## Calculated minimum direct gaps of crystals of three elements

For 8 crystals of three elements, the minimum direct gaps given in the table were obtained from PBEsol+D3(BJ) calculations performed with Quantum ESPRESSO 7.5. The crystal structures used in these calculations had previously been relaxed at the PBE+D3(BJ) level. The mean atomic mass requires no calculation, as it is fixed by the chemical formula.

| crystal | structure | minimum direct gap (eV) | mean atomic mass (u) |
|---|---|---|---|
| ZnCdCl4 | C2/m | 3.7 | 53.3 |
| Ga4SeS3 | P3m1 | 1.3 | 56.8 |
| GaInSe2 | P-6m2 | 0.4 | 85.6 |
| AlB3N4 | Imm2 | 2.9 | 14.4 |
| SbAsF6 | Pm | 5.0 | 38.8 |
| Sn5Se7S3 | Cm | 0.6 | 82.8 |
| In4SeS3 | P3m1 | 0.5 | 79.3 |
| In2SeS | P3m1 | 0.4 | 85.2 |

In general, a larger minimum direct gap goes along with a lower mean atomic mass in this set. For ZnCdCl4 and AlB3N4 the tendency does not hold. With 3.7 eV, the minimum direct gap of ZnCdCl4 is larger than the 2.9 eV of AlB3N4, yet its mean atomic mass, 53.3 u, is higher than 14.4 u. A mean minimum direct gap of 0.6 eV is found for the 5 crystals that contain selenium, against 3.9 eV for the remaining crystals.